This table holds effective electron mass and minimum direct gap of 8 crystals that contain gallium. Each value is a PBEsol result from FLEUR. These calculations used structures already relaxed with HSE06.

| crystal | electron mass (mₑ) | minimum direct gap (eV) |
|---|---|---|
| Ga2CuPS2 (I-4m2) | 0.111 | 0.36 |
| NaGaO2 (R-3m) | 0.254 | 1.44 |
| GaAgO2 (R-3m) | 0.324 | 1.79 |
| LiGaO2 (R-3m) | 0.334 | 2.94 |
| GaBN2 (P-4m2) | 0.456 | 3.51 |
| LuGaO3 (cubic perovskite) | 0.472 | 3.78 |
| YGaO3 (cubic perovskite) | 0.480 | 3.42 |
| LaGaO3 (cubic perovskite) | 0.590 | 3.56 |

0.590 mₑ for LaGaO3 is the largest effective electron mass listed. The smallest is 0.111 mₑ, for Ga2CuPS2. As a rule, where the effective electron mass is larger, the minimum direct gap is larger too. The tendency does not always hold. For YGaO3, the effective electron mass is larger than for GaBN2 (0.480 mₑ against 0.456 mₑ), and still its minimum direct gap is smaller (3.42 eV against 3.51 eV).